We calculated the minimum optical phonon frequency, volume per atom and density of states near the Fermi level of 6 crystals with the Heusler structure that contain rhenium. The method was PBE. The calculations ran in VASP.

\begin{tabular}{lrrr}
\hline
crystal & min. optical phonon at Γ (cm⁻¹) & volume per atom (Å³) & DOS within 0.2 eV of the Fermi level (states/eV per atom) \\
\hline
TiRe2Mo & 175 & 15.24 & 0.391 \\
Ta2RuRe & 149 & 16.20 & 0.674 \\
Ti2RuRe & 174 & 14.88 & 0.742 \\
Ni2ReSn & 118 & 14.19 & 0.975 \\
V2RuRe & 152 & 13.78 & 0.977 \\
Ru2ReSi & 59 & 13.90 & 1.362 \\
\hline
\end{tabular}

The highest minimum optical phonon frequency in the table belongs to TiRe2Mo, at 175 cm⁻¹. The lowest belongs to Ru2ReSi, at 59 cm⁻¹. Crystals with a higher minimum optical phonon frequency mostly have a lower density of states near the Fermi level. An exception is Ti2RuRe. Its minimum optical phonon frequency of 174 cm⁻¹ is higher than the 149 cm⁻¹ of Ta2RuRe. Its density of states near the Fermi level of 0.742 states/eV per atom is higher than the 0.674 states/eV per atom of Ta2RuRe.